Maximum shift of a host atom, outward shift of the neighbours and defect formation energy of point defects in crystals that contain zinc

This data set contains 10 point defects in crystals that contain zinc. For each, UPET with PET-OMAD-S provides the calculated maximum shift of a host atom, outward shift of the neighbours and defect formation energy.

\begin{tabular}{lrrrrr}
\hline
crystal & crystal structure & defect & max. shift of a host atom (Å) & mean outward shift of neighbours (Å) & defect formation energy (eV) \\
\hline
ZnCu2GeTe4 & I-42m & Te-on-Cu antisite, −0.5\% biaxial strain in the (001) plane, cell of 32 atoms & 1.57 & 0.27 & 1.849 \\
Li6ZnAg & R-3m & Li-on-Ag antisite, cell of 32 atoms & 0.08 & 0.08 & 0.596 \\
ZnHg2Te3 & C2 & Zn-on-Hg antisite, cell of 24 atoms & 0.22 & -0.19 & -0.215 \\
Mg4ZnCdAs4 & P1 & Cd-on-As antisite (next to 1 Cd, 4 Mg and 2 Zn), cell of 30 atoms & 0.37 & 0.07 & 1.954 \\
Zn2CdSeS2 & Imm2 & Cd-on-Zn antisite (next to 4 S), cell of 30 atoms & 0.17 & 0.16 & 0.374 \\
Zn3Hg2SeS4 & R3m & Zn-on-Hg antisite (next to 4 S), cell of 30 atoms & 0.19 & -0.17 & -1.353 \\
Sr3Zn4Sb4 & Immm & Sr vacancy (17-fold site), cell of 32 atoms & 0.25 & -0.07 & 2.019 \\
ZnCd3Te4 & P-43m & Te vacancy, cell of 31 atoms & 0.79 & -0.38 & 2.385 \\
HgZnTe2 & P6\_3mc & Zn-on-Hg antisite, cell of 32 atoms & 0.16 & -0.14 & -0.570 \\
ZnAl3C3 & R3m & Zn vacancy, cell of 27 atoms & 0.54 & 0.17 & 2.931 \\
\hline
\end{tabular}

Crystals with a larger maximum shift of a host atom mostly have a higher defect formation energy as well. The tendency does not hold for the Zn-on-Hg antisite in Zn3Hg2SeS4 and the Li-on-Ag antisite in Li6ZnAg. Although the Zn-on-Hg antisite in Zn3Hg2SeS4 has a larger maximum shift of a host atom (0.19 Å, against 0.08 Å for the Li-on-Ag antisite in Li6ZnAg), its defect formation energy of −1.353 eV is lower than the 0.596 eV of the Li-on-Ag antisite in Li6ZnAg.

The maximum shift of a host atom of the Te-on-Cu antisite in ZnCu2GeTe4 (1.57 Å) is larger than that of the Sr vacancy in Sr3Zn4Sb4 (0.25 Å), and still the defect formation energy of the Te-on-Cu antisite in ZnCu2GeTe4, 1.849 eV, is lower than the 2.019 eV of the Sr vacancy in Sr3Zn4Sb4. This pair also runs against the tendency. For the 4 crystals that contain tellurium, the maximum shift of a host atom averages 0.69 Å, compared with 0.27 Å for the rest. The Li-on-Ag antisite in Li6ZnAg shows the smallest maximum shift of a host atom (0.08 Å), while the Te-on-Cu antisite in ZnCu2GeTe4 shows the largest (1.57 Å).

Each defect energy describes a neutral defect whose atoms come from or go to the pure elements.